## Point defects in crystals that contain selenium and their distance to the site's neighbours and maximum gap near the Fermi level

Below are 6 point defects in crystals that contain selenium. The columns give their distance to the site's neighbours and maximum gap near the Fermi level. These values come from r2SCAN+rVV10 calculations in VASP 6.6.1.

```
crystal      crystal structure                                                                defect  mean distance to neighbours (Å)  max. gap near the Fermi level (eV)
WSe2                  P6_3/mmc                                            Cu-doped, cell of 24 atoms                            2.523                               0.227
ZrHfSe4                  P-3m1                                            Cl-doped, cell of 36 atoms                            2.711                               0.284
GeSb2Te2Se2                R3m                                            Cl-doped, cell of 28 atoms                            3.065                               0.409
Ga2TeSe                 P6_3mc  Sb-doped, +0.8% biaxial strain in the (0001) plane, cell of 32 atoms                            2.620                               0.501
SnSe2                CdI2 type                                            Mg-doped, cell of 27 atoms                            2.720                               0.566
GeSe                      Pnma                                                              6.25% Pt                            2.437                               0.773
```

The distance to the site's neighbours and the maximum gap near the Fermi level seem unrelated in this set. The largest maximum gap near the Fermi level belongs to GeSe with 6.25% Pt, with 0.773 eV. The smallest belongs to Cu-doped WSe2, with 0.227 eV. The distance to the site's neighbours hardly differs between Cl-doped ZrHfSe4 and Mg-doped SnSe2. It is 2.711 Å and 2.720 Å. The maximum gap near the Fermi level is clearly different, at 0.284 eV and 0.566 eV.